**Table of density of states near the Fermi level, maximum atomic spin moment and defect formation energy for point defects in crystals that contain nickel**

Below are density of states near the Fermi level, maximum atomic spin moment and defect formation energy of 12 point defects in crystals that contain nickel. All values were calculated with r2SCAN in the unnamed code.

```json
[
  {"crystal": "FeNi6Pt", "crystal structure": "Fm-3m", "defect": "Pt vacancy, cell of 31 atoms", "DOS within 0.4 eV of the Fermi level (states/eV per atom)": 0.85, "max. spin moment of an atom (μB)": 3.3, "defect formation energy (eV)": 2.5},
  {"crystal": "CaNi3O4", "crystal structure": "Pm-3n", "defect": "Ni vacancy, cell of 31 atoms", "DOS within 0.4 eV of the Fermi level (states/eV per atom)": 0.18, "max. spin moment of an atom (μB)": 1.1, "defect formation energy (eV)": 1.6},
  {"crystal": "In2Ni9Sb", "crystal structure": "P4/mmm", "defect": "In-on-Ni antisite (site 4 of 4), cell of 48 atoms", "DOS within 0.4 eV of the Fermi level (states/eV per atom)": 0.69, "max. spin moment of an atom (μB)": 0.3, "defect formation energy (eV)": 0.9},
  {"crystal": "LiNiP2O7", "crystal structure": "C2", "defect": "P vacancy, cell of 32 atoms", "DOS within 0.4 eV of the Fermi level (states/eV per atom)": 0.21, "max. spin moment of an atom (μB)": 1.6, "defect formation energy (eV)": 10.8},
  {"crystal": "MnZnNi6", "crystal structure": "P4/mmm", "defect": "Ni vacancy (site 2 of 2), cell of 31 atoms", "DOS within 0.4 eV of the Fermi level (states/eV per atom)": 0.75, "max. spin moment of an atom (μB)": 3.7, "defect formation energy (eV)": 1.7},
  {"crystal": "CoNi9Pd2", "crystal structure": "P4/mmm", "defect": "Pd vacancy, cell of 47 atoms", "DOS within 0.4 eV of the Fermi level (states/eV per atom)": 1.07, "max. spin moment of an atom (μB)": 2.1, "defect formation energy (eV)": 1.7},
  {"crystal": "FeNi4Pd2Pt", "crystal structure": "P4mm", "defect": "Ni vacancy (next to 4 Ni, 4 Pd and 4 Pt), cell of 31 atoms", "DOS within 0.4 eV of the Fermi level (states/eV per atom)": 0.87, "max. spin moment of an atom (μB)": 3.3, "defect formation energy (eV)": 1.2},
  {"crystal": "Fe2NiPt", "crystal structure": "Cmmm", "defect": "Ni vacancy, cell of 31 atoms", "DOS within 0.4 eV of the Fermi level (states/eV per atom)": 0.63, "max. spin moment of an atom (μB)": 3.2, "defect formation energy (eV)": 1.7},
  {"crystal": "Th2Ni17", "crystal structure": "P6_3/mmc", "defect": "Th vacancy (18-fold site), cell of 37 atoms", "DOS within 0.4 eV of the Fermi level (states/eV per atom)": 1.10, "max. spin moment of an atom (μB)": 0.7, "defect formation energy (eV)": 5.8},
  {"crystal": "Al6Co3NiRu2", "crystal structure": "Pmmm", "defect": "C interstitial, cell of 25 atoms", "DOS within 0.4 eV of the Fermi level (states/eV per atom)": 0.31, "max. spin moment of an atom (μB)": 0.8, "defect formation energy (eV)": 2.8},
  {"crystal": "FeNi", "crystal structure": "P4/mmm", "defect": "Fe vacancy, cell of 31 atoms", "DOS within 0.4 eV of the Fermi level (states/eV per atom)": 0.65, "max. spin moment of an atom (μB)": 3.1, "defect formation energy (eV)": 2.0},
  {"crystal": "FeCo8Ni3", "crystal structure": "P-31m", "defect": "Ni-on-Co antisite (next to 8 Co, 1 Fe and 3 Ni), cell of 36 atoms", "DOS within 0.4 eV of the Fermi level (states/eV per atom)": 0.81, "max. spin moment of an atom (μB)": 2.9, "defect formation energy (eV)": 0.1}
]
```

No clear relation between maximum atomic spin moment and density of states near the Fermi level shows in this table. The Ni vacancy in MnZnNi6 has the largest maximum atomic spin moment at 3.7 μB. The In-on-Ni antisite in In2Ni9Sb has the smallest maximum atomic spin moment at 0.3 μB. Crystals that contain iron (5 of them) average 3.2 μB in maximum atomic spin moment. The others average 1.5 μB. The defects are neutral. Their energies are for atoms exchanged with the pure elements.